## Computed c-axis phonon-limited electron mobility at 300 K and volume per atom for crystals of three elements

The table below lists the c-axis phonon-limited electron mobility at 300 K and volume per atom of 16 crystals of three elements, calculated at the r2SCAN level with VASP 6.6.1. Mobilities combine HSE06 bands (VASP) with GGA electron–phonon couplings (Quantum ESPRESSO).

| crystal | c-axis phonon-limited electron mobility at 300 K (cm²/(V s)) | volume per atom (Å³) |
|---|---|---|
| SrPbTe2 (R-3m) | 79.3 | 36.6 |
| MgCdTe2 (P-4m2) | 534.5 | 34.5 |
| AlInAs2 (I-42d) | 3500.0 | 25.4 |
| Al2InAs3 (I-4m2) | 3234.6 | 24.6 |
| InAuS2 (R-3m) | 446.8 | 23.8 |
| SrZn2P2 (P-3m1) | 36.8 | 20.5 |
| Al2GaP3 (I-4m2) | 490.7 | 20.4 |
| GaAlP2 (I-42d) | 309.7 | 20.4 |
| AlGa2P3 (I-4m2) | 341.9 | 20.3 |
| ZrSiC2 (P6_3mc) | 1.2 | 13.4 |
| HfSiC2 (P6_3mc) | 17.4 | 13.1 |
| HfZnN2 (P3m1) | 14.5 | 12.0 |
| MgGeN2 (I-42d) | 775.4 | 11.7 |
| TiSiC2 (P6_3mc) | 2.6 | 11.7 |
| Al3InN4 (P3m1) | 464.1 | 11.6 |
| GaAlN2 (I-42d) | 971.8 | 10.9 |

Among the crystals in the table, AlInAs2 has the highest c-axis phonon-limited electron mobility at 300 K (3500.0 cm²/(V s)), whereas ZrSiC2 has the lowest (1.2 cm²/(V s)). The c-axis phonon-limited electron mobility at 300 K does not follow the volume per atom in any evident way across this set. The c-axis phonon-limited electron mobility at 300 K shows no monotonic trend along the series TiSiC2 2.6 cm²/(V s), ZrSiC2 1.2 cm²/(V s), HfSiC2 17.4 cm²/(V s), where only one element changes, moving down its group.